Comparison of films that contain selenium by band gap, ionisation energy and electron affinity

For 17 films that contain selenium, the table gives the band gap, ionisation energy and electron affinity. These are calculated values, obtained with PBE in CP2K. Structures were relaxed with PBEsol first, and the properties were then calculated on those fixed structures with a different method.

```
crystal	crystal structure	film	band gap (eV)	ionisation energy (eV)	electron affinity (eV)
SnPb4Se5(100)	I4/mmm	4.3 Å	1.340	4.7	3.4
MnCdTeSe(11-20)	R3m	4.4 Å	0.848	4.7	3.8
Cd5Se2S3(11-20)	R3m	8.4 Å	1.635	5.9	4.2
Pb5SeS4(11-20)	R-3m	4.2 Å	1.669	4.7	3.0
Zn5Se2S3(11-20)	R3m	5.8 Å	2.545	5.8	3.3
InCuSe2(110)	I-42d	8.2 Å	0.696	5.0	4.3
SnPbSeS(11-20)	P3m1	6.2 Å	0.734	4.9	4.1
Sc2TeSe2(100)	I-4m2	8.2 Å	0.296	5.4	5.1
Ge4SnTe3Se2(010)	Cm	4.1 Å	0.695	4.6	3.9
Hg2SeS(010)	Cm	6.4 Å	1.231	5.6	4.4
Cd4HgSe4S(11-20)	R3m	6.4 Å	1.442	5.5	4.0
Bi2Sb2Te5Se(010)	Cm	8.6 Å	0.603	4.8	4.1
CdPbSeS(11-20)	R3m	6.3 Å	1.636	5.4	3.7
Zn5Te4Se(100)	I-4	9.5 Å	1.366	5.2	3.8
BaSeO3(010)	P2_1/m	11.3 Å	3.489	6.1	2.6
ZrSeO(001)	P2_13	8.7 Å	1.465	4.6	3.1
CsBSe3(001)	P2_1/c	11.8 Å	1.546	4.6	3.0
```

Of all entries, Sc2TeSe2(100) has the largest electron affinity (5.1 eV) and BaSeO3(010) has the smallest electron affinity (2.6 eV). As a rough rule in this set, the larger the band gap, the smaller the electron affinity, with some pairs breaking the pattern. Compare Cd5Se2S3(11-20) with MnCdTeSe(11-20). The band gap is 1.635 eV for Cd5Se2S3(11-20) and 0.848 eV for MnCdTeSe(11-20), so Cd5Se2S3(11-20) has the larger band gap. Even so, its electron affinity is larger: 4.2 eV against 3.8 eV. If you separate out the 5 crystals that contain tellurium, their mean electron affinity comes to 4.1 eV. The remaining crystals have a mean of 3.6 eV.